**Band gap, volume per atom and formation energy of crystals that contain hafnium**

This page lists the band gap, volume per atom and formation energy of 14 crystals that contain hafnium. I calculated all values with vdW-DF in SIESTA.

| crystal | structure | band gap (eV) | volume per atom (Å³) | formation energy (eV/atom) |
|---|---|---|---|---|
| ScHf5 | P-62m | 0.0 | 23.01 | −0.018 |
| Zr3HfS8 | P-4m2 | 0.9 | 21.79 | −1.587 |
| Hf2N2O | Cmc2_1 | 3.3 | 20.64 | −2.323 |
| HfS2 | Pca2_1 | 1.3 | 20.62 | −1.679 |
| HfWO5 | I4mm | 1.5 | 19.89 | −2.772 |
| HfSi2 | Cmcm | 0.0 | 17.15 | −0.401 |
| HfWO5 | Cc | 2.3 | 12.99 | −2.887 |
| HfSn3O8 | P-42m | 1.2 | 12.38 | −1.995 |
| ZrHfN2 | P4/mmm | 0.0 | 12.33 | −1.923 |
| HfNbC2 | P4/mmm | 0.0 | 12.22 | −0.887 |
| Zr3HfO8 | P-4m2 | 4.0 | 11.93 | −3.658 |
| Hf4NbN5 | I4/mmm | 0.0 | 11.93 | −1.767 |
| Zr3HfO8 | P-42m | 4.1 | 11.91 | −3.630 |
| Zr2HfTiO8 | Amm2 | 2.6 | 11.62 | −3.515 |

Of the entries, 7 contain oxygen. Their mean band gap is 2.7 eV, while the other crystals come to 0.3 eV. On the whole, formation energy falls as band gap rises in this table, with some exceptions.

Zr3HfS8 does not fit the trend. Compared with ZrHfN2, its band gap is larger (0.9 eV against 0.0 eV), while its formation energy is higher (−1.587 eV/atom against −1.923 eV/atom). Hf2N2O and HfWO5 (Cc) likewise do not fit. Of the two, Hf2N2O has the larger band gap, 3.3 eV as opposed to 2.3 eV, yet I get a formation energy of −2.323 eV/atom for Hf2N2O, which is higher than the −2.887 eV/atom of HfWO5 (Cc).